### Volume per atom and Fermi velocity in crystals of space group P3m1

Calculations with PBEsol in VASP give the volume per atom and Fermi velocity of the 9 crystals of space group P3m1 shown in the table. Such calculations leave open whether every one of these crystals can be made, and some are known only on paper.

```
crystal  volume per atom (Å³)  mean Fermi velocity (×10⁵ m/s)
HfRuN2                  11.23                             2.7
ZrMoCN                  11.35                             3.3
NbRuN                   12.52                             4.2
FeCoPt                  12.58                             2.7
HfSnSO                  17.97                             3.5
MnBiSeS                 20.21                             4.0
CdCuS2                  20.48                             3.6
InBSbAs                 21.16                             7.5
Hg2AsI                  28.92                             6.7
```

A higher Fermi velocity tends to go with a larger volume per atom. Although the Fermi velocity of NbRuN is higher than that of HfSnSO (4.2 ×10⁵ m/s against 3.5 ×10⁵ m/s), its volume per atom is smaller (12.52 Å³ against 17.97 Å³).